Elastic constant C44, effective electron mass and mean nearest-neighbour distance of crystals that contain oxygen

For 7 crystals that contain oxygen we compute the elastic constant C44, effective electron mass and mean nearest-neighbour distance with PBEsol, using VASP 6.6.1, and collect the results in the table below. The mean atomic mass does not come from the calculations. It follows directly from the formula.

```
crystal	C44 (GPa)	mean atomic mass (u)	electron mass (mₑ)	mean nearest-neighbour distance (Å)
LaCuO2 (P6_3/mmc)	10	59	0.863	1.952
RbClO3 (R3m)	11	34	1.218	1.807
LiAsO3 (R-3c)	19	26	0.407	1.755
AlGaHgO4 (R3m)	31	52	0.182	1.957
Li8SnO6 (P6_3cm)	53	18	0.586	1.950
LuScO3 (R3m)	69	54	0.889	2.070
Mg3NiO4 (Pm-3m)	121	24	1.280	2.086
```

The mean nearest-neighbour distance and the elastic constant C44 largely move together: where the mean nearest-neighbour distance is larger, the elastic constant C44 is usually higher too. Compare LaCuO2 with LiAsO3. The mean nearest-neighbour distance of LaCuO2 is larger (1.952 Å against 1.755 Å), while its elastic constant C44 is lower (10 GPa against 19 GPa). For the elastic constant C44, Mg3NiO4 marks the upper end of the table at 121 GPa, and LaCuO2 marks the lower end at 10 GPa.